Below you find the gap between filled and empty levels and distance to the site's neighbours of 9 tellurium-doped crystals that contain selenium. None of these values were measured. They were calculated with r2SCAN in the unnamed plane-wave code.

```
crystal,crystal structure,defect,gap between filled and empty levels (eV),mean distance to neighbours (Å)
MgPSe3,–,"Te-doped, sheet, cell of 40 atoms",2.36,2.42
GeSe2,I-42d,"Te-doped, cell of 48 atoms",1.83,2.57
Ga2Se2S,Imm2,"Te-doped, cell of 45 atoms",1.80,2.61
Rb5CuSe3,P-62m,"Te-doped, cell of 27 atoms",0.65,2.67
Ga4SnSb2Se,I-42m,"Te-doped, cell of 32 atoms",0.00,2.76
Ga4CdSb4Se,R3m,"Te-doped, cell of 30 atoms",0.00,2.77
GaCdSbSe,R3m,"Te-doped, cell of 52 atoms",0.00,2.79
InCuSe2,I-42d,"Te-doped, cell of 32 atoms",0.00,2.88
HfSe2,–,"Te-doped, sheet, cell of 48 atoms",0.96,2.89
```

Take the 3 crystals that contain antimony. Their gap between filled and empty levels averages 0.00 eV. The other crystals average 1.27 eV. There is a tendency in the table. Crystals with a larger gap between filled and empty levels generally show a smaller distance to the site's neighbours. It holds for most crystals, but not necessarily for all. Here is one exception. The gap between filled and empty levels of Te-doped HfSe2 is 0.96 eV, and that of Te-doped Ga4SnSb2Se is 0.00 eV. So Te-doped HfSe2 has the larger gap between filled and empty levels. But the distance to the site's neighbours of Te-doped HfSe2 is larger: 2.89 Å, compared with 2.76 Å for Te-doped Ga4SnSb2Se.